The Young's modulus, minimum optical phonon frequency and transverse speed of sound given below were computed for 15 crystals that contain platinum at the PET-OMat-S level, with UPET used for all runs.

| crystal | Young's modulus (GPa) | min. optical phonon at Γ (cm⁻¹) | transverse speed of sound (km/s) |
|---|---|---|---|
| Al2Pt (antifluorite) | 57.2 | 216.2 | 1.60 |
| FeCoNiPt (Pmmm) | 245.1 | 129.6 | 2.79 |
| DyPtBi (half-Heusler) | 113.8 | 109.8 | 1.90 |
| Ti2NiPtSi2 (Pmn2_1) | 227.7 | 92.3 | 3.34 |
| FeNi2Pt2 (Imm2) | 202.1 | 89.5 | 2.33 |
| VPd2PtSi4 (Pm) | 151.9 | 88.7 | 2.67 |
| Pt2WMo (P4/mmm) | 354.4 | 88.3 | 2.77 |
| AlCuPt (P3m1) | 130.7 | 87.0 | 2.10 |
| TiAlPt2 (P4/mmm) | 166.5 | 75.2 | 2.20 |
| Mn4Fe3CoPt4 (Pmm2) | 218.8 | 63.9 | 2.61 |
| Fe2NiPt5 (I4/mmm) | 232.8 | 57.6 | 2.37 |
| Cu2AgPt (R-3m) | 135.4 | 53.6 | 2.01 |
| AlCuPt2 (P3m1) | 153.5 | 49.4 | 2.03 |
| Pt3W4 (I4mm) | 176.1 | 34.6 | 1.79 |
| Mn3Co2PtGe6 (Cmmm) | 190.6 | −134.6 | 2.99 |

On the whole, Young's modulus increases along with transverse speed of sound: where the transverse speed of sound is higher, the Young's modulus is usually higher too. A counterexample is given by AlCuPt and Pt3W4. Although AlCuPt has the higher transverse speed of sound (2.10 km/s against 1.79 km/s), a lower Young's modulus is obtained for it (130.7 GPa against 176.1 GPa). The 4 crystals that contain aluminium have a mean Young's modulus of 127.0 GPa. For the remaining crystals it is 204.4 GPa. The highest Young's modulus in the table is found for Pt2WMo (354.4 GPa), and the lowest Young's modulus for Al2Pt (57.2 GPa).

A negative entry among the phonon frequencies should be read as an imaginary frequency, which means that the structure is unstable in this form.